The following table holds the Poisson's ratio, maximum zone-centre phonon frequency without LO shift, transverse speed of sound and formation energy of 18 crystals that contain carbon. Each value was obtained from a PBE calculation in VASP.

\begin{tabular}{lrrrrr}
\hline
crystal & structure & Poisson's ratio & max. phonon at Γ, no LO shift (cm⁻¹) & transverse speed of sound (km/s) & formation energy (eV/atom) \\
\hline
Si5SnC6 & P31m & 0.18 & 848 & 6.31 & -0.06 \\
Si5SnC6 & P3m1 & 0.18 & 908 & 6.22 & 0.00 \\
NbVC2 & P4/mmm & 0.22 & 653 & 5.49 & -0.49 \\
Si9C & I-4 & 0.21 & 670 & 5.47 & 0.06 \\
ZrC & rock salt & 0.21 & 418 & 4.98 & -0.93 \\
SiSnC2 & I-42d & 0.19 & 781 & 4.83 & 0.28 \\
HfTi2CN2 & I4/mmm & 0.21 & 627 & 4.75 & -1.44 \\
Si3CO8 & C2 & 0.00 & 1162 & 4.47 & -2.28 \\
Nb4CN3 & Pm-3m & 0.29 & 552 & 4.33 & -0.91 \\
VWC2 & Pmm2 & 0.25 & 632 & 4.18 & -0.14 \\
Hf2TiC3 & I4/mmm & 0.20 & 690 & 4.14 & -0.92 \\
Hf5C2N3 & R-3m & 0.21 & 622 & 3.74 & -1.51 \\
Hf6C5 & C2/m & 0.19 & 666 & 3.57 & -0.98 \\
Hf2CO & R-3m & 0.27 & 659 & 2.96 & -1.79 \\
Hf4CN & Cmmm & 0.27 & 615 & 2.82 & -0.97 \\
BaCNClO & P2\_1/m & 0.28 & 2211 & 2.04 & -1.62 \\
BaZn2TeC & P3m1 & 0.34 & 500 & 1.73 & -0.04 \\
Mg2Se3C2O3 & C2 & 0.39 & 1655 & 1.59 & -0.96 \\
\hline
\end{tabular}

Where the transverse speed of sound is higher, the Poisson's ratio is usually lower. The tendency does not hold for NbVC2 and Hf6C5. Although the transverse speed of sound is higher for NbVC2, at 5.49 km/s compared with 3.57 km/s, its Poisson's ratio of 0.22 is higher than the 0.19 of Hf6C5. A further exception appears when Si9C is compared with Si3CO8. Here Si9C shows the higher transverse speed of sound (5.47 km/s against 4.47 km/s). Yet its Poisson's ratio of 0.21 is higher than the 0.00 found for Si3CO8. The 3 crystals that contain tin have a mean transverse speed of sound of 5.79 km/s. The others average 3.75 km/s. At 6.31 km/s, the transverse speed of sound of Si5SnC6 (P31m) is the highest in the table. At the other end stands Mg2Se3C2O3, with 1.59 km/s. A calculation of this kind does not prove that a crystal can be made. Some of the crystals here exist only on paper.